## Change in volume per atom and substitution energy of point defects in crystals that contain molybdenum

We look at 7 point defects in crystals that contain molybdenum. The table gives their change in volume per atom and substitution energy. The values were calculated in MACE 0.3.16 with MACE-MPA-0.

| crystal | crystal structure | defect | change in volume (%) | substitution energy (eV) |
|---|---|---|---|---|
| MoGe2 | I4/mmm | Bi-doped, cell of 27 atoms | 2.6 | 2.20 |
| Al10WMo | P312 | Sn-doped, cell of 36 atoms | 1.3 | 1.06 |
| TiAl3Mo3 | R3 | Zr-doped, cell of 35 atoms | 1.1 | 0.66 |
| TiTaAl12Mo2 | I4/mmm | Si-doped, cell of 32 atoms | -0.1 | 0.34 |
| TaNbCo8Mo2 | P3m1 | Cr-doped, cell of 36 atoms | -0.4 | 0.32 |
| TaV4Mo | F-43m | Fe-doped, cell of 24 atoms | -0.7 | -0.20 |
| TaW2Mo2N5 | P-6m2 | V-doped, cell of 40 atoms | -0.4 | -1.44 |

The change in volume per atom ranges from -0.7 % for Fe-doped TaV4Mo to 2.6 % for Bi-doped MoGe2. There is a trend. A higher substitution energy tends to go with a larger change in volume per atom. The trend fails for Fe-doped TaV4Mo and V-doped TaW2Mo2N5. Their substitution energy values are -0.20 eV and -1.44 eV. Their change in volume per atom values are -0.7 % and -0.4 %. The change in volume per atom of Fe-doped TaV4Mo is smaller, although its substitution energy is higher. Each defect is neutral. Its energy assumes that atoms are exchanged with the pure elements.